We calculated the maximum atomic spin moment and gap between filled and empty levels of 9 bismuth-doped crystals with PBEsol, using CP2K 2026.2, and collected the results in the table below. Structural relaxation had been performed beforehand with r2SCAN.

| crystal | crystal structure | defect | max. spin moment of an atom (μB) | gap between filled and empty levels (eV) |
|---|---|---|---|---|
| ZnAg2I4 | Pmn2_1 | Bi-doped, cell of 28 atoms | 0.792 | 0.54 |
| Sr3GeO5 | P-43m | Bi-doped, cell of 36 atoms | 0.250 | 0.35 |
| Mg2GeO4 | spinel | Bi-doped, cell of 56 atoms | 0.248 | 0.22 |
| CaSnO3 | R-3 | Bi-doped, cell of 40 atoms | 0.240 | 0.17 |
| Al2CdSe4 | I-4 | Bi-doped, cell of 35 atoms | 0.693 | 0.15 |
| Zr3TiO8 | I-42m | Bi-doped, cell of 24 atoms | 0.274 | 0.07 |
| Sr2ZnN2 | I4/mmm | Bi-doped, cell of 25 atoms | 0.494 | 0.04 |
| CaF2 | fluorite | Bi-doped, cell of 24 atoms | 0.998 | 0.00 |
| Si3N4 | I-43d | Bi-doped, cell of 28 atoms | 0.233 | 0.00 |

Within this set of crystals, the maximum atomic spin moment showed no clear dependence on the gap between filled and empty levels.